**Calculated band gap, density and volume per atom of crystals that contain sodium**

For 15 crystals that contain sodium, the band gap, density and volume per atom were calculated with PBEsol, using VASP. The results are given in the table below. Unlike the other columns, the mean atomic mass comes from the formula alone, not from the calculations. Whether all of these crystals can be made is not something these calculations can tell. Some of them are known only on paper.

```
crystal         structure  mean atomic mass (u)  band gap (eV)  density (g/cm³)  volume per atom (Å³)
Rb3KNa4Te4          P-43m                    75           1.93             3.04                  40.8
KNa3In4Te8           P422                    99           0.60             5.34                  30.9
Na2Ga2Te3Se          Fmm2                    81           0.36             5.07                  26.5
Na5CuSb2             R-3m                    53           0.44             3.34                  26.2
NaSiSn             P4/nmm                    57           0.00             3.61                  26.1
Na5LiSe6            P-62m                    50           0.00             3.38                  24.4
Na2GaIn             F-43m                    58           0.00             4.32                  22.2
NaMg14Nb            P-6m2                    29           0.00             2.14                  22.1
NaS             rock salt                    28           0.00             2.09                  21.8
Na8Tl2Br2Cl3F5         Pm                    48           1.49             3.95                  20.0
Na3AuO              Pm-3m                    56           0.99             4.98                  18.8
Na4TeO5               P-1                    30           2.10             4.03                  12.3
Na2ZnSnO4              P1                    37           1.37             5.29                  11.5
NaLiTi4O8           F-43m                    25           0.00             3.78                  11.0
NaLiIr2O6              R3                    51           0.00             8.20                  10.3
```

There is no clear connection between the band gap and the density of these crystals.